The table below gives the outward shift of the neighbours and maximum shift of a host atom of 15 point defects in crystals that contain indium, calculated with r2SCAN in the unnamed plane-wave code.

<table>
<tr><th>crystal</th><th>crystal structure</th><th>defect</th><th>mean outward shift of neighbours (Å)</th><th>max. shift of a host atom (Å)</th></tr>
<tr><td>In7As5P2</td><td>R3m</td><td>In vacancy (site 2 of 7), cell of 41 atoms</td><td>-0.27</td><td>0.289</td></tr>
<tr><td>GaInCu2Te4</td><td>I-4</td><td>Cu-on-Te antisite, cell of 32 atoms</td><td>-0.15</td><td>0.581</td></tr>
<tr><td>Ga2In3As5</td><td>R3m</td><td>As vacancy (site 4 of 5), cell of 39 atoms</td><td>-0.13</td><td>0.774</td></tr>
<tr><td>Ba4Mg2In2Si3Ge</td><td>Fmm2</td><td>Ge-on-Mg antisite (next to 1 Ge and 2 Si), cell of 24 atoms</td><td>-0.08</td><td>0.327</td></tr>
<tr><td>In2CuAgTe2Se2</td><td>C2</td><td>In-on-Te antisite, cell of 32 atoms</td><td>-0.07</td><td>0.730</td></tr>
<tr><td>InAg6Sn</td><td>P4/mmm</td><td>In vacancy, cell of 31 atoms</td><td>-0.04</td><td>0.133</td></tr>
<tr><td>InAg3</td><td>Cu3Au type</td><td>Ag vacancy, cell of 31 atoms</td><td>-0.04</td><td>0.100</td></tr>
<tr><td>Ga2In2AsP3</td><td>Cmm2</td><td>As-on-In antisite, cell of 32 atoms</td><td>-0.01</td><td>0.106</td></tr>
<tr><td>Sc2GaIn2N5</td><td>Cm</td><td>In-on-Sc antisite (site 1 of 2), cell of 30 atoms</td><td>0.03</td><td>0.058</td></tr>
<tr><td>In3Ni2</td><td>P-3m1</td><td>In vacancy (6-fold site), cell of 29 atoms</td><td>0.06</td><td>0.213</td></tr>
<tr><td>AgInTe2</td><td>I-42d</td><td>Te vacancy, cell of 31 atoms</td><td>0.08</td><td>0.778</td></tr>
<tr><td>In2SbAs</td><td>P-4m2</td><td>Sb-on-As antisite, cell of 32 atoms</td><td>0.13</td><td>0.141</td></tr>
<tr><td>Sc3Al2InN6</td><td>P3m1</td><td>Al vacancy (site 2 of 2), cell of 47 atoms</td><td>0.13</td><td>0.163</td></tr>
<tr><td>YScInN3</td><td>P3m1</td><td>Sc vacancy (site 2 of 2), cell of 35 atoms</td><td>0.18</td><td>0.188</td></tr>
<tr><td>YGaIn2N4</td><td>Cm</td><td>Ga vacancy, cell of 31 atoms</td><td>0.33</td><td>0.393</td></tr>
</table>

In terms of outward shift of the neighbours, the Ga vacancy in YGaIn2N4 (0.33 Å) and the In vacancy in In7As5P2 (-0.27 Å) mark the two ends of the range. There is no evident trend linking the maximum shift of a host atom to the outward shift of the neighbours across these entries. If the table is divided according to whether the crystals contain nitrogen, the 4 that do have a mean outward shift of the neighbours of 0.17 Å and the rest -0.05 Å.